**Worked example: work function and density of states near the Fermi level of films with (10-10) faces**

We begin with a table of 19 films with (10-10) faces, giving the work function and density of states near the Fermi level of each as calculated with PBEsol in the program VASP 6.6.1. It should be borne in mind that the atomic positions and cell shapes come from a prior relaxation with PBE.

\begin{tabular}{lrrrr}
\hline
crystal & crystal structure & film & work function (eV) & DOS within 0.2 eV of the Fermi level (states/eV per atom) \\
\hline
GaSe(10-10) & NiAs type & 13.1 Å & 4.878 & 0.35 \\
Pd3Te4S2(10-10) & – & 11 Å, S at the surface & 5.287 & 0.42 \\
PtTe2(10-10) & – & 10 Å, Te at the surface & 4.896 & 0.48 \\
Ru(10-10) & hcp & 18.8 Å & 4.894 & 1.10 \\
AlCo2Si2(10-10) & P-3m1 & 10.2 Å & 4.794 & 0.51 \\
LiAg(10-10) & NiAs type & 5.1 Å & 3.446 & 0.33 \\
Fe2Ni(10-10) & P-3m1 & 10.5 Å & 4.297 & 1.12 \\
NbN(10-10) & NiAs type & 7.7 Å & 3.663 & 0.48 \\
SiC(10-10) & NiAs type & 9.9 Å & 6.059 & 0.42 \\
Ta4Nb2C3(10-10) & – & 8 Å, Nb at the surface & 3.325 & 0.78 \\
InSn(10-10) & NiAs type & 15.9 Å & 4.073 & 0.57 \\
Ti(10-10) & hcp & 5.1 Å & 4.036 & 2.12 \\
CoPdO2(10-10) & R-3m & 6.6 Å & 5.107 & 0.71 \\
ZrN(10-10) & – & 8 Å, Zr at the surface & 3.436 & 0.39 \\
Ti2NbCN2(10-10) & P-3m1 & 7.9 Å & 3.916 & 0.39 \\
AlCu(10-10) & R-3m & 6.4 Å & 4.359 & 0.32 \\
Pt3Te4Se2(10-10) & – & 10 Å, Se at the surface & 5.302 & 0.63 \\
Ta2C(10-10) & CdI2 type & 13.5 Å & 3.714 & 0.66 \\
Zr2HfN3(10-10) & – & 8 Å, Hf at the surface & 3.731 & 0.39 \\
\hline
\end{tabular}

Of all the crystals listed, Ti(10-10) has the highest density of states near the Fermi level (2.12 states/eV per atom) and AlCu(10-10) the lowest (0.32 states/eV per atom). Knowing the density of states near the Fermi level of a crystal in this table tells us little about its work function.